The table below gives calculated mean nearest-neighbour distance and density for 17 crystals of space group P3_121, obtained with PET-OMAD-S as implemented in UPET 0.3.1. Mean atomic mass depends only on the formula, so it is listed as given rather than computed.

| crystal | mean atomic mass (u) | mean nearest-neighbour distance (Å) | density (g/cm³) |
|---|---|---|---|
| Te | 127.6 | 2.9451 | 6.66 |
| CdTe | 120.0 | 2.8374 | 6.56 |
| HgTe | 164.1 | 2.7412 | 9.12 |
| HgS | 116.3 | 2.6466 | 9.47 |
| CdSe | 95.7 | 2.6221 | 6.44 |
| CdS | 72.2 | 2.5400 | 5.48 |
| Se | 79.0 | 2.4408 | 5.47 |
| BeCl2 | 26.6 | 2.0249 | 2.15 |
| HfO2 | 70.2 | 1.9340 | 4.81 |
| Ga2O3 | 37.5 | 1.8119 | 4.67 |
| TiO2 | 26.6 | 1.8049 | 2.26 |
| Al2O3 | 20.4 | 1.7368 | 2.76 |
| SiO2 | 20.0 | 1.6212 | 2.58 |
| GaPO4 | 27.4 | 1.5927 | 3.51 |
| BeF2 | 15.7 | 1.5530 | 2.29 |
| BPO4 | 17.6 | 1.4765 | 3.02 |
| B2O3 | 13.9 | 1.3710 | 2.54 |

The largest mean nearest-neighbour distance in the table belongs to Te (2.9451 Å), and the smallest to B2O3 (1.3710 Å). In most cases, the entries with a higher mean atomic mass are also those with a larger mean nearest-neighbour distance. One counter-example is Ga2O3, whose mean atomic mass of 37.5 u is higher than the 26.6 u of BeCl2. Even so, its mean nearest-neighbour distance is smaller, at 1.8119 Å compared with 2.0249 Å.